Films that contain tellurium: calculated surface energy and density of states near the Fermi level

Listed below are surface energy and density of states near the Fermi level for 11 films that contain tellurium. None of the values is measured, since all come from PBEsol calculations in GPAW.

```
crystal            crystal structure    film  surface energy (J/m²)  DOS within 0.2 eV of the Fermi level (states/eV per atom)
GaSnTe2(110)                  P4/mmm   6.1 Å                   0.19                                                       0.47
CdCoTe2(11-20)                   R3m   6.4 Å                   0.30                                                       1.01
Al2GaInTe3Se(010)               Immm   8.8 Å                   0.33                                                       0.42
TlCu2Te2(100)                 I4/mmm   5.9 Å                   0.39                                                       0.43
ZnCuTeS(11-20)                   R3m   3.8 Å                   0.43                                                       0.24
PtReTe2S2(110)                  Imm2  10.2 Å                   0.44                                                       0.38
ReTe2(110)                      Pa-3   9.2 Å                   0.90                                                       0.70
PtTeSe(11-20)                   P3m1   7.9 Å                   1.00                                                       0.66
PtTeS(11-20)                    P3m1   9.6 Å                   1.03                                                       0.42
ZrTe(010)                       Pnma   7.5 Å                   1.10                                                       0.67
Nb5Te4(001)                     I4/m   5.4 Å                   1.24                                                       0.74
```

Within this table, the surface energy and the density of states near the Fermi level show no evident correlation.